## Table of electron affinity, minimum direct gap and ionisation energy for films with (11-20) faces that contain sulfur

The electron affinity, minimum direct gap and ionisation energy in this table belong to 9 films with (11-20) faces that contain sulfur and result from calculations with WC in GPAW. Before these calculations, another method, PBE, relaxed the structures.

| crystal | crystal structure | film | electron affinity (eV) | minimum direct gap (eV) | ionisation energy (eV) |
|---|---|---|---|---|---|
| In2CS(11-20) | R3m | 5.8 Å | 4.35 | 0.368 | 4.705 |
| GaAuTeS(11-20) | R3m | 8.5 Å | 4.22 | 1.107 | 5.324 |
| Cd2HgSeS2(11-20) | P3m1 | 8.6 Å | 4.64 | 1.159 | 5.800 |
| Pb2TeS(11-20) | R-3m | 8.9 Å | 3.64 | 1.230 | 4.805 |
| SnPb2SeS2(11-20) | P3m1 | 4.3 Å | 3.15 | 1.541 | 4.549 |
| Cd2SeS(11-20) | R3m | 4.3 Å | 3.95 | 1.970 | 5.920 |
| KBiS2(11-20) | R-3m | 8.3 Å | 2.47 | 1.993 | 4.425 |
| Zn2SeS(11-20) | R3m | 5.9 Å | 3.76 | 2.159 | 5.915 |
| ZnS(11-20) | wurtzite | 5.8 Å | 3.61 | 2.721 | 6.326 |

As the electron affinity rises, the minimum direct gap tends to fall. The tendency breaks for Zn2SeS(11-20) and SnPb2SeS2(11-20). With 3.76 eV against 3.15 eV, the electron affinity of Zn2SeS(11-20) is larger, yet its minimum direct gap (2.159 eV) is larger than that of SnPb2SeS2(11-20) (1.541 eV). The electron affinity is 3.64 eV for Pb2TeS(11-20) and 3.61 eV for ZnS(11-20), almost equal. The minimum direct gap, however, is 1.230 eV for Pb2TeS(11-20) and 2.721 eV for ZnS(11-20).